### Calculated outward shift of the neighbours and maximum shift of a host atom of point defects in crystals that contain selenium

The following values of the outward shift of the neighbours and maximum shift of a host atom refer to 8 point defects in crystals that contain selenium and were obtained from MACE-MPA-0+D3(BJ) calculations performed with MACE.

```
crystal,crystal structure,defect,mean outward shift of neighbours (Å),max. shift of a host atom (Å)
GaSe,P6_3/mmc,"Ga vacancy, cell of 31 atoms",-0.616,1.69
ZrHfTi2Se8,Pm,"Ti vacancy (site 1 of 2), cell of 23 atoms",-0.068,0.89
Th2SeN2,I4/mmm,"Se vacancy, cell of 24 atoms",-0.031,0.16
Sn2SeS3,Cm,"Se vacancy (site 2 of 2), cell of 23 atoms",-0.018,0.71
Bi3Te2Se,P3m1,"Bi vacancy (site 4 of 6), cell of 35 atoms",0.021,0.22
Sb2Te2Se,R3m,"Te-on-Sb antisite (next to 6 Te), cell of 35 atoms",0.034,0.09
Sn4Se3S5,P3m1,"S vacancy (site 1 of 5), cell of 35 atoms",0.062,0.64
MoSeS,P-6m2,"Se-on-Mo antisite (next to 6 S), +0.8% biaxial strain in the (0001) plane, cell of 24 atoms",0.074,0.12
```

Crystals with a larger outward shift of the neighbours tend, on the whole, to have a smaller maximum shift of a host atom. The S vacancy in Sn4Se3S5 and the Se vacancy in Th2SeN2 illustrate that the relation is not strict: the S vacancy in Sn4Se3S5 has the larger outward shift of the neighbours of the two (0.062 Å against -0.031 Å), yet the larger maximum shift of a host atom (0.64 Å against 0.16 Å). Of all entries, the maximum shift of a host atom is largest for the Ga vacancy in GaSe and smallest for the Te-on-Sb antisite in Sb2Te2Se, the values being 1.69 Å and 0.09 Å respectively.